# Mean nearest-neighbour distance and formation energy of crystals that contain thorium

Below are 6 crystals that contain thorium with their mean nearest-neighbour distance and formation energy. All values were calculated in VASP at the AM05 level.

| crystal | mean nearest-neighbour distance (Å) | formation energy (eV/atom) |
|---|---|---|
| ThRu2Sn2 (I4/mmm) | 2.73 | −0.2959 |
| ThAg2 (P6/mmm) | 2.93 | −0.1779 |
| ThRu2Si2 (I4/mmm) | 2.54 | −0.9691 |
| ThNi2Ge2 (I4/mmm) | 2.52 | −0.7725 |
| ThRu2Ge2 (I4/mmm) | 2.60 | −0.7021 |
| ThRu2Pb2 (I4/mmm) | 2.78 | 0.1823 |

Of all entries, ThAg2 shows the largest mean nearest-neighbour distance (2.93 Å) and ThNi2Ge2 the smallest (2.52 Å). On the whole, crystals with a higher formation energy also have a larger mean nearest-neighbour distance, though not without exception. ThNi2Ge2 goes against this: its formation energy is higher than that of ThRu2Si2 (−0.7725 eV/atom against −0.9691 eV/atom), yet its mean nearest-neighbour distance of 2.52 Å is smaller than the 2.54 Å of ThRu2Si2. Replacing one element by the next one down its group raises the mean nearest-neighbour distance each time: ThRu2Si2 2.54 Å, ThRu2Ge2 2.60 Å, ThRu2Sn2 2.73 Å, ThRu2Pb2 2.78 Å.